A computational survey of formation energy, median optical transition energy and volume per atom in crystals that contain molybdenum

We report the formation energy, median optical transition energy and volume per atom of 9 crystals that contain molybdenum. All values were obtained from r2SCAN calculations performed with VASP.

```
crystal          formation energy (eV/atom)  median optical transition energy (eV)  volume per atom (Å³)
Mo3SiGe5 (C2)                       -0.1037                                   2.23                 14.75
MoSiGe (P3_212)                     -0.2122                                   2.66                 14.17
Mo3Si4Ge2 (C2)                      -0.2802                                   2.85                 13.89
MoSi2 (P6_222)                      -0.4324                                   3.30                 13.32
Mn3MoO6 (R-3)                       -2.0672                                   0.99                 11.56
W3MoO12 (I4mm)                      -2.2464                                   4.83                 14.04
V2MoO8 (Cmm2)                       -2.3187                                   4.80                 13.00
Nb2MoO8 (Cmm2)                      -2.6232                                   5.59                 14.00
Ta2MoO8 (Cmm2)                      -2.7264                                   5.68                 13.86
```

The highest median optical transition energy in the table, 5.68 eV, belongs to Ta2MoO8, and the lowest, 0.99 eV, to Mn3MoO6. The data indicate an inverse tendency: where the formation energy is higher, the median optical transition energy is mostly lower.

A counterexample is given by MoSiGe and Mn3MoO6. With a formation energy of -0.2122 eV/atom, MoSiGe exceeds Mn3MoO6 (-2.0672 eV/atom) in this respect, but its median optical transition energy, 2.66 eV, is higher than the 0.99 eV found for Mn3MoO6. Separating the 3 crystals that contain germanium from the rest gives mean median optical transition energy values of 2.58 eV and 4.20 eV, respectively. Substitution down a single group, as in V2MoO8 4.80 eV, Nb2MoO8 5.59 eV, Ta2MoO8 5.68 eV, raises the median optical transition energy at each step.